For 17 crystals of space group Cm, the table gives the effective hole mass and band gap as calculated with PBEsol in Quantum ESPRESSO. The mean atomic mass follows from the formula and is not a calculated result.

| crystal | hole mass (mₑ) | band gap (eV) | mean atomic mass (u) |
|---|---|---|---|
| Al3Ga3InSb7 | 0.08 | 0.4 | 89.8 |
| Ga3In3As2P4 | 0.10 | 0.3 | 68.9 |
| Cd6Te5Se | 0.13 | 0.5 | 116.0 |
| Al2In3As2P3 | 0.18 | 0.9 | 64.1 |
| Ga4InP5 | 0.21 | 1.4 | 54.9 |
| Zn4Te3S | 0.23 | 0.6 | 84.5 |
| AlGa3P4 | 0.24 | 1.5 | 45.0 |
| Al3Ga2InP6 | 0.29 | 1.4 | 43.4 |
| Zn4TeSeS2 | 0.30 | 0.9 | 66.5 |
| Sc2AsN | 0.49 | 1.0 | 44.7 |
| Sc2AlInN4 | 0.53 | 1.3 | 36.0 |
| Y4Sc2GaInN8 | 0.57 | 0.7 | 46.4 |
| Hf2Si3GeN8 | 0.93 | 1.9 | 44.7 |
| TiMn2MoO7 | 1.12 | 0.3 | 33.2 |
| YAl2InN4 | 1.58 | 1.5 | 39.2 |
| YAl2GaN4 | 1.74 | 2.1 | 33.6 |
| Sc2HfSiO7 | 2.99 | 4.6 | 37.1 |

As a tendency, a lower mean atomic mass is found together with a larger effective hole mass. One exception is Y4Sc2GaInN8, whose effective hole mass (0.57 mₑ) is larger than that of Al3Ga2InP6 (0.29 mₑ) while its mean atomic mass (46.4 u) is higher than that of Al3Ga2InP6 (43.4 u). Sc2HfSiO7 and TiMn2MoO7 also run counter to the trend, with effective hole mass values of 2.99 mₑ and 1.12 mₑ but mean atomic mass values of 37.1 u and 33.2 u, respectively, i.e., a larger effective hole mass but a higher mean atomic mass for Sc2HfSiO7. Of all entries, Sc2HfSiO7 has the largest effective hole mass and Al3Ga3InSb7 the smallest effective hole mass, with 2.99 mₑ and 0.08 mₑ.